### Table: maximum shift of a host atom, outward shift of the neighbours, gap between filled and empty levels and defect formation energy of oxygen vacancies in crystals that contain oxygen

Below are 17 oxygen vacancies in crystals that contain oxygen with their maximum shift of a host atom, outward shift of the neighbours, gap between filled and empty levels and defect formation energy. All values were calculated with PBEsol in the unnamed plane-wave code.

```
crystal      crystal structure                                      defect  max. shift of a host atom (Å)  mean outward shift of neighbours (Å)  gap between filled and empty levels (eV)  defect formation energy (eV)
LiAl5O8                   Pmna   O vacancy (site 2 of 3), cell of 27 atoms                           0.16                                −0.033                                      2.62                         6.659
Sc2TiSiO7                   Cm   O vacancy (site 4 of 5), cell of 32 atoms                           0.22                                −0.011                                      1.08                         6.136
ZrTi3O8                     Pm   O vacancy (site 8 of 8), cell of 23 atoms                           0.22                                 0.017                                      0.30                         5.314
Mg2BiSb3O12               Cmm2   O vacancy (site 2 of 6), cell of 35 atoms                           0.26                                 0.040                                      0.16                         3.494
K2CO3                     C2/c   O vacancy (site 2 of 2), cell of 35 atoms                           0.31                                −0.308                                      2.71                         4.808
SiCO4                       P2   O vacancy (site 3 of 6), cell of 35 atoms                           0.36                                −0.192                                      3.68                         4.965
GeSn3O8                   C2/m   O vacancy (site 1 of 3), cell of 35 atoms                           0.39                                 0.020                                      1.12                         4.051
Ca2GeO4                 P2_1/c   O vacancy (site 4 of 4), cell of 27 atoms                           0.42                                −0.397                                      2.95                         3.650
MoO3                    P2_1/c   O vacancy (site 2 of 6), cell of 31 atoms                           0.48                                 0.478                                      0.00                         0.825
Ti2MnCdO6                   Pc   O vacancy (site 3 of 6), cell of 39 atoms                           0.52                                −0.033                                      0.31                         4.964
Ba2CoO4                   Pnma   O vacancy (5-fold site), cell of 27 atoms                           0.56                                 0.211                                      0.00                         2.027
ScGaSiGeO7                  P1   O vacancy (site 5 of 7), cell of 32 atoms                           0.63                                −0.369                                      3.37                         3.727
Ga3PO7                     R3m   O vacancy (3-fold site), cell of 32 atoms                           0.70                                 0.030                                      2.70                         4.611
LaFeBi2O6                   R3   O vacancy (4-fold site), cell of 29 atoms                           0.76                                −0.036                                      0.00                         3.456
Zn4SiSnO8                  I-4  O vacancy (next to 1 Si), cell of 27 atoms                           0.80                                −0.001                                      1.84                         4.995
MoPbO4                  I4_1/a                 O vacancy, cell of 23 atoms                           0.85                                 0.200                                      0.03                         5.245
GaCuO2                  Pna2_1   O vacancy (site 1 of 2), cell of 31 atoms                           0.93                                −0.250                                      0.60                         2.665
```

Broadly, the larger the outward shift of the neighbours, the smaller the gap between filled and empty levels, though the rule is not strict. The O vacancy in Ga3PO7 goes against this: its outward shift of the neighbours is larger than that of the O vacancy in LaFeBi2O6 (0.030 Å against −0.036 Å), yet its gap between filled and empty levels is larger (2.70 eV against 0.00 eV). There's a further case with the O vacancy in LiAl5O8 and the O vacancy in GaCuO2. Of the two, the O vacancy in LiAl5O8 has the larger outward shift of the neighbours, −0.033 Å compared with −0.250 Å, but its gap between filled and empty levels of 2.62 eV is larger than the 0.60 eV of the O vacancy in GaCuO2. If you take the 4 crystals that contain silicon, their mean gap between filled and empty levels comes to 2.49 eV, against 1.04 eV for the remainder. All defects here are neutral, with energies given for exchange of atoms with the pure elements.